Crystals of 5 elements compared by band gaps

For 9 crystals of 5 elements, the band gaps were calculated with PBE+D3(BJ), using Quantum ESPRESSO 7.5, and the results are collected in the following table. The structures used here are those obtained from a previous relaxation with PBEsol. Unlike the other quantities, the mean atomic mass is not calculated but derived from the chemical formula. It should be borne in mind that such calculations cannot show whether every one of these crystals can be synthesised. Some are known only on paper.

```
crystal         structure  band gap (eV)  mean atomic mass (u)
Cd2Hg2Te2SeS         Pmm2            0.0                124.03
Cd2Hg8TeSeS8           Pm            0.0                114.63
Ga2In2BiSbP2         P3m1            0.0                 95.22
Al3GaInBP6             Cm            0.5                 38.51
MgGaInSnN4             Pm            0.6                 47.95
SiGe2As4CO2            P1            0.6                 51.70
RbCdH2I3O              Cc            2.7                 74.57
Cs4NaLiGa2Cl12        R3m            3.3                 56.32
KLaSiCO6           Pmn2_1            3.9                 31.41
```

A higher mean atomic mass is, for the most part, accompanied by a smaller band gap. RbCdH2I3O departs from this trend. Its mean atomic mass is higher than that of Al3GaInBP6 (74.57 u against 38.51 u), yet its band gap is larger (2.7 eV against 0.5 eV). The mean band gap is 2.4 eV among the 3 crystals that contain oxygen and 0.7 eV among those that do not.